Young's modulus and density in crystals that contain cobalt

The Young's modulus and density of 10 crystals that contain cobalt were calculated with MACE-MPA-0 in MACE 0.3.16 and are tabulated below.

```
crystal	structure	Young's modulus (GPa)	density (g/cm³)
CoPtB	Ima2	145.8	13.866
MnCo2Ni2Pt3	P4mm	226.2	13.828
CoNiPdPt	P2/m	228.4	12.806
HfTa2NbCo6Ge2	P3m1	226.8	11.713
ThCo2As2	P4/nmm	161.8	10.123
CoNi2Pd	R3m	237.9	9.580
CoNiSiGe	Pmmm	70.3	7.769
Y2MnCo2Ni	Pmma	96.6	7.161
Al10Co3PtRh	Pm	172.2	5.224
CoSi2	fluorite	194.4	4.914
```

CoSi2 has the lowest density (4.914 g/cm³), and CoPtB the highest (13.866 g/cm³). No consistent connection between Young's modulus and density appears in the table. The 4 crystals that contain platinum have a mean density of 11.431 g/cm³, the others one of 8.543 g/cm³.